Here we look at 9 crystals that contain sulfur. Their band gaps were calculated with WC, using PySCF 2.15.1, and are given in the table. For the crystal structures we relied on a previous relaxation done with PBEsol. We did not need any calculation for the mean atomic mass, because it comes straight from the formula.

\begin{tabular}{lrrr}
\hline
crystal & structure & mean atomic mass (u) & band gap (eV) \\
\hline
Hg3PbS4 & Pm-3m & 117.15 & 0.000 \\
HgS & rock salt & 116.33 & 0.000 \\
Tl3AsS3 & R3m & 112.03 & 0.647 \\
ZnPbSeS & P4/mmm & 95.90 & 0.000 \\
ScAgTeS & Pmm2 & 78.12 & 0.000 \\
CdS & wurtzite & 72.23 & 1.026 \\
K2S & antifluorite & 36.75 & 2.515 \\
Al2S3 & R-3c & 30.03 & 2.412 \\
MgS & rock salt & 28.18 & 2.606 \\
\hline
\end{tabular}

Crystals with a larger band gap mostly have a lower mean atomic mass. This does not hold for Tl3AsS3 and ScAgTeS, though: the band gap of Tl3AsS3 is larger (0.647 eV compared with 0.000 eV), yet its mean atomic mass is higher than that of ScAgTeS (112.03 u compared with 78.12 u).